The maximum atomic spin moments shown here were obtained from PBE calculations in GPAW for 16 crystals that contain platinum. Before these calculations, all structures had been relaxed with PBEsol. The mean atomic mass was not calculated in the runs. It was worked out from the chemical formula.

```json
[
  {"crystal": "MnAgPtPb", "structure": "F-43m", "mean atomic mass (u)": 141.27, "max. spin moment of an atom (μB)": 3.8},
  {"crystal": "Fe3Pt2Re3", "structure": "Amm2", "mean atomic mass (u)": 139.54, "max. spin moment of an atom (μB)": 1.7},
  {"crystal": "FeCoPt2", "structure": "Heusler", "mean atomic mass (u)": 126.23, "max. spin moment of an atom (μB)": 3.0},
  {"crystal": "Fe3CoPt3", "structure": "Cm", "mean atomic mass (u)": 115.96, "max. spin moment of an atom (μB)": 2.8},
  {"crystal": "FeCoPt", "structure": "Imm2", "mean atomic mass (u)": 103.29, "max. spin moment of an atom (μB)": 2.7},
  {"crystal": "FeCoNiPt", "structure": "Cm", "mean atomic mass (u)": 92.14, "max. spin moment of an atom (μB)": 2.7},
  {"crystal": "MnFe2Ni6Pt3", "structure": "Pmm2", "mean atomic mass (u)": 92.00, "max. spin moment of an atom (μB)": 3.4},
  {"crystal": "Fe2NiPt", "structure": "Pmm2", "mean atomic mass (u)": 91.37, "max. spin moment of an atom (μB)": 2.8},
  {"crystal": "Co7Pd6Pt", "structure": "P4/mmm", "mean atomic mass (u)": 89.01, "max. spin moment of an atom (μB)": 1.9},
  {"crystal": "Fe7Pd6Pt", "structure": "P4/mmm", "mean atomic mass (u)": 87.47, "max. spin moment of an atom (μB)": 2.9},
  {"crystal": "Fe3CoPt", "structure": "P4mm", "mean atomic mass (u)": 84.31, "max. spin moment of an atom (μB)": 3.0},
  {"crystal": "Fe3Co2Pt", "structure": "P4/mmm", "mean atomic mass (u)": 80.08, "max. spin moment of an atom (μB)": 2.7},
  {"crystal": "Mn2Zn4FePt", "structure": "Pmmm", "mean atomic mass (u)": 77.79, "max. spin moment of an atom (μB)": 3.1},
  {"crystal": "MnFe5Co2NiPt", "structure": "Pm", "mean atomic mass (u)": 70.58, "max. spin moment of an atom (μB)": 2.7},
  {"crystal": "MnFeNi9Pt", "structure": "P4mm", "mean atomic mass (u)": 69.51, "max. spin moment of an atom (μB)": 3.1},
  {"crystal": "Nb2Co2NiPtSi4", "structure": "C222", "mean atomic mass (u)": 66.98, "max. spin moment of an atom (μB)": 0.2}
]
```

No clear relation between mean atomic mass and maximum atomic spin moment could be seen in this table. For MnAgPtPb and Fe3Pt2Re3, the mean atomic mass was nearly equal, 141.27 u against 139.54 u, yet the maximum atomic spin moment differed clearly, 3.8 μB against 1.7 μB.